## Band gaps for a set of crystals that contain tin

The table lists band gaps for 10 crystals that contain tin, calculated with revPBE in GPAW 26.7.0. Before the property calculations, each structure was relaxed with rev-vdW-DF2. The mean atomic mass follows directly from each formula and is not an output of the calculations.

<table>
<tr><th>crystal</th><th>mean atomic mass (u)</th><th>band gap (eV)</th></tr>
<tr><td>PtMoSnSe6 (R3)</td><td>98.17</td><td>0.00</td></tr>
<tr><td>Sn8Se7S (Pm)</td><td>95.91</td><td>0.68</td></tr>
<tr><td>Ge3SnSe4 (Pm)</td><td>81.56</td><td>0.58</td></tr>
<tr><td>GeSn6C5 (P3m1)</td><td>70.41</td><td>0.00</td></tr>
<tr><td>Ge3SnSe2S2 (Pm)</td><td>69.83</td><td>0.77</td></tr>
<tr><td>ZnSn3O4 (P4mm)</td><td>60.69</td><td>1.17</td></tr>
<tr><td>Ge3SnS4 (Pm)</td><td>58.10</td><td>0.93</td></tr>
<tr><td>GeSnO2 (Cmc2_1)</td><td>55.83</td><td>1.50</td></tr>
<tr><td>V2GeSnC2 (P3m1)</td><td>52.87</td><td>0.00</td></tr>
<tr><td>Si2GeSnC2 (P3m1)</td><td>45.26</td><td>0.00</td></tr>
</table>

Crystals that contain carbon (3 in the table) average 0.00 eV in band gap, while the others average 0.80 eV. No consistent trend links band gap and mean atomic mass in these data.